The table below lists 8 crystals of space group P-6m2 with their elastic constant C44 and lattice parameter a, all of them calculated with PBE+D3(BJ) in SIESTA.

| crystal | C44 (GPa) | a (Å) |
|---|---|---|
| AlGaIn2O6 | 93.04 | 3.33 |
| KPb2PCl2 | 20.21 | 4.14 |
| Ga2TeSe | 15.50 | 3.98 |
| KSr2AsBr2 | 14.07 | 4.40 |
| KSr2AsCl2 | 11.78 | 4.33 |
| Rb3BrCl2 | 9.78 | 4.57 |
| Na6BiSb | 8.76 | 5.32 |
| Cs3BrCl2 | 8.65 | 4.80 |

If you sort by lattice parameter a, the elastic constants C44 tend to drop as you go, so a larger lattice parameter a mostly goes with a lower elastic constant C44. An exception is KPb2PCl2: its lattice parameter a is larger than that of Ga2TeSe (4.14 Å against 3.98 Å), yet its elastic constant C44 is higher (20.21 GPa against 15.50 GPa). AlGaIn2O6 comes out with the highest elastic constant C44 in the table, 93.04 GPa, while Cs3BrCl2 has the lowest, 8.65 GPa.

Some of these crystals exist only on paper, and calculations of this kind don't show whether all of them can be made.